The table lists change in volume per atom, density of states near the Fermi level and distance to the site's neighbours for 9 point defects in crystals that contain silicon. All values were calculated with r2SCAN in the unnamed plane-wave code.

| crystal | crystal structure | defect | change in volume (%) | DOS within 0.4 eV of the Fermi level (states/eV per atom) | mean distance to neighbours (Å) |
|---|---|---|---|---|---|
| YSi2 | I4_1/amd | Ga-doped, cell of 54 atoms | 0.196 | 0.4 | 2.39 |
| ThIrSi3 | I4mm | 3.7% Ga, −2% biaxial strain in the (001) plane | 0.308 | 0.3 | 2.58 |
| ZrHfTi2Si8 | Cm | 25% Ta | 0.348 | 0.3 | 2.70 |
| Zr3Hf3Pd2Si8 | Pm | 6.25% Al | 0.377 | 0.4 | 2.77 |
| HfTi7Si8 | Pm | 6.25% Al | 0.807 | 0.4 | 2.64 |
| TaSi2 | P6_222 | 16.7% Hf | 1.619 | 0.3 | 2.72 |
| Pt4Si3Ge | Pm | Sb-doped, cell of 32 atoms | 2.514 | 0.3 | 2.76 |
| Ni3PtSi2Ge2 | Amm2 | 25% Sb | 4.119 | 0.3 | 2.52 |
| Mn5Si3 | P6_3/mcm | Ga-doped, cell of 32 atoms | 16.958 | 0.4 | 2.59 |

Compare distance to the site's neighbours with change in volume per atom. No clear pattern emerges in this table. The largest change in volume per atom belongs to Ga-doped Mn5Si3 (16.958 %). The smallest change in volume per atom belongs to Ga-doped YSi2 (0.196 %). ThIrSi3 with 3.7% Ga and Ga-doped Mn5Si3 have nearly the same distance to the site's neighbours, 2.58 Å and 2.59 Å. Their change in volume per atom differs clearly: 0.308 % against 16.958 %.